## Films with (100) faces that contain oxygen: surface energy, electron affinity, band gap and ionisation energy

What follows are the calculated surface energy, electron affinity, band gap and ionisation energy of 12 films with (100) faces that contain oxygen. The method was r2SCAN, and the program was the unnamed code.

```
crystal          crystal structure    film  surface energy (J/m²)  electron affinity (eV)  band gap (eV)  ionisation energy (eV)
CO2(100)                  P4_12_12   9.9 Å                  0.133                   3.190            5.4                    8.64
LaTaO4(100)                  I-4m2   8.0 Å                  0.508                   2.190            3.9                    6.12
Na3BiO4(100)                 I-42m   7.9 Å                  0.818                   5.031            1.1                    6.12
SrBiIO2(100)                  Cmcm   8.8 Å                  0.919                   4.380            1.4                    5.75
ZrO2(100)                 P4_2/nmc  10.8 Å                  1.258                   2.065            4.0                    6.09
PbO2(100)                     Pbcn   7.6 Å                  1.275                   7.302            0.7                    8.03
TiO2(100)                   P2_1/c  14.1 Å                  1.326                   5.216            2.7                    7.92
InHO2(100)                  Pmn2_1  11.7 Å                  1.411                   4.370            2.2                    6.53
Ga2O3(100)                    Pbcn   3.7 Å                  1.431                   4.426            2.4                    6.84
MgSb2O6(100)              P4_2/mnm   7.0 Å                  1.464                   6.104            2.4                    8.54
SiGeO4(100)                   P2_1  13.0 Å                  1.529                   5.155            2.0                    7.19
Lu2Si3N4O3(100)            P-42_1m   3.8 Å                  1.950                   2.434            3.0                    5.39
```

Of all the crystals here, CO2(100) has the largest band gap, at 5.4 eV. PbO2(100) has the smallest, at 0.7 eV. Crystals with a larger band gap tend to have a smaller electron affinity. TiO2(100) and SrBiIO2(100) break the pattern. The band gap of TiO2(100), 2.7 eV, is larger than the 1.4 eV of SrBiIO2(100). Even so, its electron affinity is larger: 5.216 eV against 4.380 eV. A similar case involves MgSb2O6(100) and Na3BiO4(100). Here MgSb2O6(100) has the larger band gap of the two, 2.4 eV compared with 1.1 eV. But its electron affinity, 6.104 eV, is larger than the 5.031 eV found for Na3BiO4(100).